For 9 antimony-doped crystals, the distance to the site's neighbours and density of states near the Fermi level have been calculated with r2SCAN+rVV10, using the unnamed plane-wave code. The results are collected in the table below.

```
crystal,crystal structure,defect,mean distance to neighbours (Å),DOS within 0.4 eV of the Fermi level (states/eV per atom)
Sr2RuO4,I4/mmm,"Sb-doped, cell of 35 atoms",1.9548,0.356
HfNi2Si2,I4/mmm,"Sb-doped, cell of 25 atoms",2.4456,0.467
NiSi2,fluorite,"Sb-doped, cell of 24 atoms",2.4553,0.297
Fe3Ge,Fm-3m,"Sb-doped, cell of 32 atoms",2.5682,0.765
CoSi2,fluorite,"Sb-doped, cell of 24 atoms",2.6471,0.204
NbWSe4,P-6m2,"Sb-doped, cell of 24 atoms",2.7313,0.231
Ti2Te2C,I4/mmm,"Sb-doped, cell of 25 atoms",2.8305,0.635
Sc2BiP,P6_3/mmc,"Sb-doped, cell of 32 atoms",2.9447,0.414
ZrMoSe4,P-6m2,"Sb-doped, cell of 24 atoms",3.0330,0.288
```

The data do not show any evident connection between the density of states near the Fermi level and the distance to the site's neighbours. The values of distance to the site's neighbours are bounded by those of Sb-doped ZrMoSe4 and Sb-doped Sr2RuO4, at 3.0330 Å and 1.9548 Å respectively.